## Table of density of states near the Fermi level and work function: films with (111) faces

The table lists the density of states near the Fermi level and work function of 14 films with (111) faces, calculated with PBE in GPAW.

| crystal | crystal structure | film | DOS within 0.2 eV of the Fermi level (states/eV per atom) | work function (eV) |
|---|---|---|---|---|
| Sr2CoH6(111) | Fm-3m | 8.6 Å | 0.3 | 1.34 |
| LuH2(111) | fluorite | 11.6 Å | 0.2 | 3.01 |
| La3In(111) | Cu3Au type | 14.7 Å | 1.4 | 3.03 |
| LaScPt6(111) | – | 9 Å, La at the surface | 0.9 | 3.05 |
| Ta(111) | – | 10 Å, Ta at the surface | 1.3 | 3.84 |
| TiH2(111) | – | 8 Å, H at the surface | 0.7 | 4.15 |
| NbZn3(111) | – | 9 Å, Zn at the surface | 0.7 | 4.18 |
| Nb9W2(111) | – | 10 Å, W at the surface | 1.1 | 4.21 |
| Co2WSi3(111) | – | 12 Å, W at the surface | 0.5 | 4.25 |
| Al2Pt3(111) | – | 12 Å, Al at the surface | 0.6 | 4.62 |
| CoSi2(111) | – | 12 Å, Si at the surface | 0.5 | 5.00 |
| TaIr3(111) | Cu3Au type | 9.1 Å | 0.8 | 5.23 |
| Pt(111) | fcc | 11.5 Å | 2.1 | 5.67 |
| TeS3(111) | Im-3m | 8.0 Å | 0.7 | 5.92 |

Sorting by the work function leaves the density of states near the Fermi level without a clear pattern. LuH2(111) and La3In(111) have nearly the same work function, 3.01 eV and 3.03 eV, but clearly different densities of states near the Fermi level: 0.2 states/eV per atom and 1.4 states/eV per atom.